Below are Debye temperature and elastic constant C11 for 12 crystals of space group P4/mmm. The values were computed with MACE-MPA-0, using MACE.

```
crystal,elastic Debye temperature (K),C11 (GPa)
NaNdBiI,168.10,60.5
SrMgTe2,232.00,70.0
Y3Zn2Cu,280.46,95.0
Ti5Ni3,346.92,193.9
LiAgO,387.23,143.8
BaCaRu2O6,403.42,213.7
TiGa,447.30,208.0
Al2CuRu3,489.21,316.3
Co2NiRu,502.99,341.6
NbAl5Ni4,511.15,226.2
ScAl2BiO6,609.99,309.6
YSc2AlN4,748.24,332.5
```

The table shows a tendency toward a higher Debye temperature in crystals with a higher elastic constant C11. One exception: Al2CuRu3, with elastic constant C11 316.3 GPa, has a Debye temperature of 489.21 K, while NbAl5Ni4, with elastic constant C11 226.2 GPa, has 511.15 K. So Al2CuRu3 has the higher elastic constant C11 but its Debye temperature is lower. The mean elastic constant C11 is 296.1 GPa among the 4 crystals that contain aluminium and 165.8 GPa among the others. Co2NiRu has the highest elastic constant C11 in the table (341.6 GPa), NaNdBiI the lowest (60.5 GPa).